# Numerical results for point defects in crystals that contain tungsten: distance to the site's neighbours, change in volume per atom and density of states near the Fermi level

The following table holds the distance to the site's neighbours, change in volume per atom and density of states near the Fermi level of 6 point defects in crystals that contain tungsten. The values come from calculations in the unnamed code with PBEsol.

```
crystal    crystal structure                      defect  mean distance to neighbours (Å)  change in volume (%)  DOS within 0.4 eV of the Fermi level (states/eV per atom)
W                        bcc  Bi-doped, cell of 32 atoms                           2.8248                 1.327                                                       0.50
WSi2                  I4/mmm  Gd-doped, cell of 27 atoms                           2.7168                 3.787                                                       0.21
WMo                CsCl type                      25% Pb                           2.7660                 5.142                                                       0.93
WP2                   Cmc2_1  Te-doped, cell of 36 atoms                           2.3909                 1.921                                                       0.19
WMoSi2Ge2               Amm2  Zr-doped, cell of 36 atoms                           2.7068                 1.565                                                       0.25
Ta2NbW5                 P2/m                    12.5% Hf                           2.8058                 0.431                                                       0.59
```

In the table, the distance to the site's neighbours of Bi-doped W (2.8248 Å) is the largest, and that of Te-doped WP2 (2.3909 Å) the smallest. Crystals with a higher density of states near the Fermi level tend to have a larger distance to the site's neighbours. WMo with 25% Pb and Bi-doped W depart from this tendency. The density of states near the Fermi level of WMo with 25% Pb is higher (0.93 states/eV per atom against 0.50 states/eV per atom), but its distance to the site's neighbours is smaller (2.7660 Å against 2.8248 Å).